We calculated the maximum shift of a host atom and defect formation energy of 9 point defects in crystals that contain gallium. The method was MACE-MPA-0. The program was MACE 0.3.16. The results are collected in the table below.

```
crystal     crystal structure                                                defect  max. shift of a host atom (Å)  defect formation energy (eV)
GaAlP2                  P-4m2                   Al-on-Ga antisite, cell of 32 atoms                           0.01                        -0.399
AlGa3In2N6               P3m1             N vacancy (site 1 of 6), cell of 35 atoms                           0.20                         0.842
AlGa5Sb6                 P3m1                     Al interstitial, cell of 37 atoms                           0.21                         1.495
GaInAs2                   R3m  As vacancy (next to 1 Ga and 3 In), cell of 31 atoms                           0.51                         1.579
Ga2CO                    P3m1                     Ga interstitial, cell of 37 atoms                           1.09                         1.634
SrLaGaO4                 I4mm                   Sr-on-La antisite, cell of 35 atoms                           0.20                         2.321
Sc2GaN3                  P3m1     Ga-on-Sc antisite (site 2 of 4), cell of 36 atoms                           0.10                         2.714
LiGaS2                    R3m                          Li vacancy, cell of 27 atoms                           0.17                         2.943
GaBiO3                    R3c                   Bi-on-Ga antisite, cell of 30 atoms                           0.35                         3.316
```

Sorting the crystals by maximum shift of a host atom does not sort them by defect formation energy. No clear link between the two appears here. The defect formation energy is highest for the Bi-on-Ga antisite in GaBiO3. Its value is 3.316 eV. The defect formation energy is lowest for the Al-on-Ga antisite in GaAlP2. Its value is -0.399 eV. The table contains 3 crystals that contain aluminium. For these, the mean defect formation energy comes to 0.646 eV. For all others it comes to 2.418 eV.

The defect energies are for atoms exchanged with the pure elements. All of the defects are neutral.